Notes on films with (110) faces that contain chlorine: ionisation energy, electron affinity and band gap

This table gives the ionisation energy, electron affinity and band gap of 14 films with (110) faces that contain chlorine. The values are results of calculations with HSE06 in VASP 6.6.1. A prior relaxation with PBEsol provided the crystal structures.

```
crystal            crystal structure                     film  ionisation energy (eV)  electron affinity (eV)  band gap (eV)
NaLiCl2(110)                  P4/mmm                   13.4 Å                    7.68                     1.1           6.58
CsCl(110)                  rock salt                    9.8 Å                    6.46                     1.0           5.42
AgCl(110)                  rock salt                    3.8 Å                    7.01                     3.8           3.22
Cs2Ga2Br3Cl3(110)               Fmm2                   11.3 Å                    6.04                     4.4           1.64
Cs2WI2Cl4(110)                     –    7 Å, I at the surface                    4.81                     4.5           0.32
Cs2WCl4F2(110)                     –    7 Å, F at the surface                    4.12                     3.3           0.83
Cs2TiBr2Cl4(110)                Imm2                   18.0 Å                    6.90                     4.0           2.93
PbCl2(110)                  fluorite                    9.8 Å                    7.44                     2.9           4.50
Cu2Ag3Cl5(110)                     –  10 Å, Cu at the surface                    6.87                     4.7           2.16
Mg3ClF5(110)                       –  10 Å, Cl at the surface                    7.37                     3.2           4.21
Cs2WBr2Cl4(110)                    –   7 Å, Br at the surface                    4.82                     4.4           0.47
Cu5Cl3F2(110)                      –    9 Å, F at the surface                    5.96                     3.9           2.10
CuCl(110)                          –   9 Å, Cl at the surface                    6.41                     3.7           2.75
Cu5I2Cl3(110)                      –    9 Å, I at the surface                    5.43                     3.4           2.02
```

On the whole, the band gap is larger where the ionisation energy is higher. This is a tendency, not a law. Compare AgCl(110) and CsCl(110). The ionisation energy of AgCl(110) is higher, at 7.01 eV against 6.46 eV. Yet its band gap is smaller: 3.22 eV against 5.42 eV.